The 6 crystals of space group P-3m1 in the table below were calculated with revPBE in FLEUR MaX-R8.1, and for each we give the maximum atomic spin moment and density of states near the Fermi level. We used structures that had previously been relaxed with PBEsol.

| crystal | max. spin moment of an atom (μB) | DOS within 0.2 eV of the Fermi level (states/eV per atom) |
|---|---|---|
| Fe5Pt | 2.787 | 1.033 |
| Co2NiCu3 | 1.552 | 0.987 |
| LiTiTe2 | 0.552 | 0.473 |
| Ni5Pt | 0.716 | 1.570 |
| Fe3Co2Ni | 2.745 | 1.207 |
| Co2NiRu3 | 1.035 | 1.288 |

The density of states near the Fermi level is highest for Ni5Pt (1.570 states/eV per atom) and lowest for LiTiTe2 (0.473 states/eV per atom). The maximum atomic spin moment and the density of states near the Fermi level do not appear to be related in any systematic way here.